The surface energy and mean nearest-neighbour distance of 13 films with (001) faces were computed at the MACE-MPA-0 level with MACE. The table below gives the results.

```
crystal        crystal structure    film  surface energy (J/m²)  mean nearest-neighbour distance (Å)
SiO2(001)               P4_12_12  12.4 Å                    1.9                               1.6050
FeB(001)                    Pnma   6.0 Å                    2.8                               1.9107
TiO2(001)               I4_1/amd   4.9 Å                    1.0                               1.9306
Fe2Co3(001)               I4/mmm   7.1 Å                    2.5                               2.3975
Co(001)                      fcc  19.4 Å                    2.6                               2.4606
WSi2(001)                 I4/mmm  11.7 Å                    2.2                               2.5639
TiCu(001)                 P4/nmm   5.8 Å                    2.1                               2.6018
Al4Cu(001)                  C2/m  17.8 Å                    0.8                               2.6303
Mg3Ru2(001)               P4_132   5.2 Å                    1.4                               2.6404
TaNb2Al9(001)               Immm  17.2 Å                    2.0                               2.6723
CuAuSn2(001)                Pnnm   4.4 Å                    0.6                               2.6776
ZnAl2(001)                  Immm  16.9 Å                    0.8                               2.7830
Al2Ga(001)                  C2/c  11.5 Å                    0.6                               2.8466
```

Crystals with a larger mean nearest-neighbour distance mostly had a lower surface energy. Co(001) and SiO2(001) went against this tendency. Co(001) had the larger mean nearest-neighbour distance (2.4606 Å against 1.6050 Å), yet its surface energy (2.6 J/m²) was higher than that of SiO2(001) (1.9 J/m²). Across the table, the mean nearest-neighbour distance ranged from 1.6050 Å for SiO2(001) to 2.8466 Å for Al2Ga(001). For Al4Cu(001) the mean nearest-neighbour distance was 2.6303 Å and the surface energy 0.8 J/m². For TaNb2Al9(001) the mean nearest-neighbour distance was close, at 2.6723 Å, but the surface energy was 2.0 J/m².